Films that contain sodium compared by ionisation energy and band gap

For 8 films that contain sodium, the ionisation energy and band gap shown below come from calculations with PBE, run in CP2K. These values rest on structures that had already been relaxed with a different method, PBEsol.

```
crystal         crystal structure                     film  ionisation energy (eV)  band gap (eV)
NaCl(110)               rock salt                    4.0 Å                   6.590          4.491
NaI(110)                rock salt                    9.0 Å                   5.681          3.300
Na3PTeS3(001)                   –  14 Å, Te at the surface                   5.528          1.668
NaLiAl2O4(010)               C2/m                    4.3 Å                   5.001          2.405
NaBiS2(010)                  Fdd2                    8.7 Å                   4.871          0.891
Na3PS3O(001)                    –   14 Å, O at the surface                   4.854          2.333
NaLiH4N2(010)                Fdd2                    8.4 Å                   3.897          2.356
BaNaP(10-10)                P-62m                   13.6 Å                   2.383          0.607
```

As a rule, ionisation energy and band gap rise together in this table. The tendency has exceptions, among them Na3PTeS3(001) and NaLiH4N2(010). Although the ionisation energy of Na3PTeS3(001) is higher, at 5.528 eV against 3.897 eV, its band gap is smaller: 1.668 eV against 2.356 eV. Looking at band gap alone, NaCl(110) leads with 4.491 eV, and BaNaP(10-10) trails with 0.607 eV. Split the table in two. The 3 crystals that contain phosphorus average 1.536 eV in band gap, the remainder 2.689 eV.